Calculated mean nearest-neighbour distance and in-plane Young's modulus of sheets that contain boron

We start from a table of 6 sheets that contain boron. For each one it gives the mean nearest-neighbour distance and in-plane Young's modulus, as calculated with MACE-MPA-0+D3(BJ) in MACE.

| crystal | mean nearest-neighbour distance (Å) | in-plane Young's modulus (N/m) |
|---|---|---|
| BN | 1.44 | 174.56 |
| B6PN5 | 1.47 | 120.92 |
| BP | 1.83 | 103.97 |
| B6P5N | 1.71 | 99.66 |
| B2PN | 1.54 | 82.69 |
| BAs | 1.91 | 79.15 |

Of the crystals in the table, BAs has the largest mean nearest-neighbour distance, 1.91 Å, and BN the smallest, 1.44 Å. If we order the crystals by in-plane Young's modulus, the mean nearest-neighbour distance mostly falls along the list. A case that runs against it is BP, whose in-plane Young's modulus of 103.97 N/m exceeds the 82.69 N/m of B2PN, while its mean nearest-neighbour distance of 1.83 Å is larger than the value for B2PN, 1.54 Å.